Calculations with PBEsol in CP2K give the band gaps of the 8 crystals that contain cadmium listed below. The structures used here come from an earlier relaxation with r2SCAN. Unlike the other columns, the mean atomic mass comes from the chemical formula, not from the calculations. Compared with measured band gaps, those from PBEsol are usually too small.

| crystal | structure | mean atomic mass (u) | band gap (eV) |
|---|---|---|---|
| CdCO3 | R-3c | 34.48 | 2.6 |
| ZnCdSiGeO6 | R3 | 37.45 | 2.4 |
| MgCdMo2O8 | P2 | 38.05 | 2.4 |
| MgZn3Cd2O6 | Cm | 45.10 | 0.4 |
| CdCu2WO4 | I4mm | 60.92 | 0.5 |
| ScCdGe | P6_3mc | 76.67 | 0.0 |
| CdSnAsP | I2_12_12_1 | 84.25 | 0.0 |
| BaCdSbF | P4/nmm | 97.62 | 0.2 |

- A mean band gap of 1.7 eV holds for the 5 crystals that contain oxygen, against 0.1 eV for the rest.
- Crystals with a larger band gap mostly have a lower mean atomic mass.
- The tendency does not hold for BaCdSbF and ScCdGe. The band gap of BaCdSbF is larger (0.2 eV against 0.0 eV), but its mean atomic mass is higher (97.62 u against 76.67 u).